# Calculated maximum atomic spin moment, formation energy and volume per atom of crystals of three elements

For 6 crystals of three elements, this entry gives maximum atomic spin moment, formation energy and volume per atom as obtained from PBE+U calculations in VASP 6.6.1.

| crystal | structure | max. spin moment of an atom (μB) | formation energy (eV/atom) | volume per atom (Å³) |
|---|---|---|---|---|
| Gd5Al2Ga | I4/mcm | 7.05 | -0.317 | 27.4 |
| GdCd2Pt9 | P4/mbm | 6.89 | -0.359 | 18.1 |
| Eu4Au9Hg13 | P-6m2 | 6.74 | -0.299 | 25.1 |
| Eu2In16Ni7 | Cmmm | 6.73 | -0.188 | 21.1 |
| Eu6Al4Pt13 | Im-3m | 6.69 | -0.907 | 20.0 |
| YV2O6 | C2 | 0.99 | -2.899 | 11.7 |

A larger maximum atomic spin moment goes, on the whole, with a larger volume per atom. Compared with Eu2In16Ni7, GdCd2Pt9 has a larger maximum atomic spin moment, 6.89 μB against 6.73 μB. Even so, its volume per atom of 18.1 Å³ is smaller than that of Eu2In16Ni7, 21.1 Å³. Between YV2O6, at 0.99 μB, and Gd5Al2Ga, at 7.05 μB, lie all other maximum atomic spin moments of the table.